Computed Fermi velocity and volume per atom of crystals that contain silicon

Calculations with LDA in CP2K gave the Fermi velocity and volume per atom for 10 crystals that contain silicon, which are tabulated below. It is known that LDA gives slightly smaller volumes than measured, and hence slightly higher densities.

| crystal | mean Fermi velocity (×10⁵ m/s) | volume per atom (Å³) |
|---|---|---|
| AlFe2Si (Heusler) | 3.4 | 10.353 |
| CoNiSi2 (P4/mmm) | 4.2 | 10.367 |
| MoSiC2 (P-4m2) | 3.9 | 11.373 |
| CoSi (NiAs type) | 5.4 | 11.768 |
| NiSi2 (fluorite) | 6.6 | 12.664 |
| Si2Ge (I4/mmm) | 14.1 | 15.855 |
| MgSiP2 (R-3m) | 5.9 | 16.258 |
| CaSi2 (CdI2 type) | 6.6 | 20.360 |
| SiSn (rock salt) | 13.3 | 21.191 |
| SiSnAsP (R3m) | 10.7 | 21.446 |

The Fermi velocity tended to rise with the volume per atom. The tendency did not hold for CaSi2 compared with Si2Ge: with a larger volume per atom (20.360 Å³ against 15.855 Å³), CaSi2 had a lower Fermi velocity, 6.6 ×10⁵ m/s against 14.1 ×10⁵ m/s. The largest volume per atom in the table was found for SiSnAsP, at 21.446 Å³, and the smallest for AlFe2Si, at 10.353 Å³.